Notes on crystals of four elements: shear modulus, bulk modulus, formation energy and elastic constant C11

The table below covers 15 crystals of four elements. Its columns give the shear modulus, bulk modulus, formation energy and elastic constant C11. None of these values was measured. They come from MACE-MPA-0 calculations in MACE.

```
crystal      structure  shear modulus (GPa)  bulk modulus (GPa)  formation energy (eV/atom)  C11 (GPa)
MgCu2SiSe4       P-3m1                12.37                45.0                       −0.25      49.88
SrAu2SnO4        P-3m1                17.89                57.5                       −1.22      67.97
Al4As2PN           R3m                27.06                85.5                       −0.50     105.07
Al3Ga2InAs6       P31m                30.06                67.8                       −0.39     113.41
Al4Ga2As5P        P3m1                34.38                79.5                       −0.46     128.44
Al3Ga2As3P2        R3m                38.26                82.0                       −0.47     142.01
YGaCu2O4         P-3m1                29.75               117.2                       −1.87     142.43
Al6CoNiRu         P3m1                39.26               109.2                       −0.36     166.38
Sr2ZrPbO6         P4/m                68.29               125.5                       −2.61     188.47
MnMoCS           P-6m2                37.55               123.5                       −0.17     198.30
YAlCo3Si      P6_3/mmc                74.79               142.6                       −0.55     231.36
La2AlBiO6          R-3                36.62               128.7                       −2.84     233.74
Mn2Fe3CoNi4       P4mm                76.53               130.7                       −0.02     234.52
NbNiWMo          F-43m                42.32               233.1                        0.09     252.34
ZrNbSi2O8          I-4                99.19               219.7                       −2.93     397.12
```

In this table, the formation energy and the bulk modulus show no clear relation. The highest formation energy belongs to NbNiWMo (0.09 eV/atom). The lowest formation energy belongs to ZrNbSi2O8 (−2.93 eV/atom). The 5 crystals that contain oxygen have a mean formation energy of −2.29 eV/atom. For the others the mean is −0.31 eV/atom.